## Calculated density, elastic constant C12 and lattice parameter c of crystals of space group P-42_1m that contain oxygen

Calculated with PET-OMat-S in UPET, the density, elastic constant C12 and lattice parameter c of 6 crystals of space group P-42_1m that contain oxygen are collected in the table below.

| crystal | density (g/cm³) | C12 (GPa) | c (Å) |
|---|---|---|---|
| HfTaO4 | 9.471 | 209.6 | 6.248 |
| RuWO4 | 8.535 | 225.3 | 5.780 |
| TaVO4 | 7.106 | 188.5 | 6.179 |
| HfVO4 | 7.069 | 191.6 | 6.226 |
| TiTaO4 | 7.053 | 199.0 | 6.080 |
| NbVO4 | 4.947 | 173.1 | 6.174 |

Crystals with a higher density mostly have a higher elastic constant C12 as well, though not in every case. Compare TaVO4 with TiTaO4. The density of TaVO4 is higher (7.106 g/cm³ against 7.053 g/cm³), yet its elastic constant C12 (188.5 GPa) is lower than that of TiTaO4 (199.0 GPa).